Below are 17 crystals that contain titanium. Their formation energy and density of states near the Fermi level were calculated with PBE. The program was VASP.

| crystal | formation energy (eV/atom) | DOS within 0.2 eV of the Fermi level (states/eV per atom) |
|---|---|---|
| Ti4AsC (I-4m2) | -0.251 | 0.9 |
| TiAl4Mo (F222) | -0.180 | 0.9 |
| Ti3Zn4W3 (Amm2) | 0.154 | 0.9 |
| Ti4CrFe2Co (R3m) | -0.317 | 0.6 |
| HfTiC (Cmmm) | -0.676 | 0.6 |
| TiMo7 (Im-3m) | -0.084 | 0.6 |
| HfTiMoN3 (P3m1) | -1.188 | 0.5 |
| TiIr3Si3Ge (Pm) | -0.570 | 0.5 |
| TiVGe4 (F222) | -0.277 | 0.5 |
| LaTi2BiO6 (R32) | -2.633 | 0.5 |
| HfTi3N4 (P4/mmm) | -1.721 | 0.4 |
| Hf3TiN4 (Pm-3m) | -1.738 | 0.4 |
| Ti3NbAl2C2 (P3m1) | -0.718 | 0.4 |
| Ti2WC3 (I4/mmm) | -0.623 | 0.4 |
| TiTa2NbC4 (R3m) | -0.723 | 0.3 |
| SrCaTiFeO6 (F-43m) | -2.534 | 0.3 |
| Y3TiO6 (Cm) | -3.341 | 0.3 |

As a rule, a higher density of states near the Fermi level goes with a higher formation energy in this table. Not every pair follows the trend. For LaTi2BiO6, the density of states near the Fermi level is 0.5 states/eV per atom and the formation energy is -2.633 eV/atom. For TiTa2NbC4, they are 0.3 states/eV per atom and -0.723 eV/atom. So LaTi2BiO6 has the higher density of states near the Fermi level but the lower formation energy. 3 crystals in the table contain oxygen. Their mean formation energy is -2.836 eV/atom. The mean for the others is -0.637 eV/atom.